# Point defects in crystals that contain oxygen compared by defect formation energy and gap between filled and empty levels

Quantum ESPRESSO 7.5 calculations with PBE give the defect formation energy and gap between filled and empty levels of the 18 point defects in crystals that contain oxygen listed here.

```
crystal,crystal structure,defect,defect formation energy (eV),gap between filled and empty levels (eV)
LiCrO2,C2/m,"Li vacancy, cell of 31 atoms",2.67,0.0
InCu7O4,P2/m,"Cu vacancy (site 4 of 4), cell of 23 atoms",0.00,0.0
Hf3GeO8,P-43m,"F interstitial, cell of 25 atoms",0.99,0.0
Al3GaO6,Cm,"Al vacancy (site 3 of 3), cell of 29 atoms",12.19,0.0
SiSn3O8,C2/m,"Sn vacancy (site 2 of 2), cell of 35 atoms",10.00,0.0
CuRhO2,R-3m,"Rh interstitial, cell of 29 atoms",3.23,0.0
BiFeO3,R3c,"Fe vacancy, cell of 29 atoms",3.04,0.0
Li2CuO2,Immm,"Li interstitial, cell of 26 atoms",-0.28,0.0
MgSiO3,R32,"Mg vacancy, cell of 39 atoms",7.51,0.1
Mg2GeSnO6,R3,"Mg vacancy (site 2 of 2), cell of 39 atoms",8.58,0.1
ZrTi3O8,P1,"O vacancy (site 8 of 8), cell of 23 atoms",5.25,0.3
NaLiNb2O6,R3,"H interstitial, cell of 41 atoms",1.28,0.5
ZrHfTi2O8,Pm,"O vacancy (site 5 of 8), cell of 23 atoms",5.13,0.7
VInSi2O8,I-4m2,"Si vacancy (site 1 of 2), cell of 35 atoms",10.73,0.7
ZrHfO4,Pc,"Zr interstitial, cell of 25 atoms",4.66,0.7
Mg3Zn5O8,Pm,"Mg-on-Zn antisite (site 2 of 5), cell of 32 atoms",-2.42,1.7
ZnBeO2,I-42d,"O vacancy, cell of 31 atoms",4.54,1.8
AlGa2InO6,R3,"Al-on-In antisite, cell of 40 atoms",-3.32,2.5
```

The Al vacancy in Al3GaO6 has the highest defect formation energy (12.19 eV), the Al-on-In antisite in AlGa2InO6 the lowest (−3.32 eV). Sorting by defect formation energy reveals no consistent pattern in the gap between filled and empty levels. Averaged over the 3 crystals that contain silicon, the defect formation energy is 9.41 eV. The remaining crystals average 3.04 eV. Energies are given for neutral defects, referenced to the pure elements for exchanged atoms.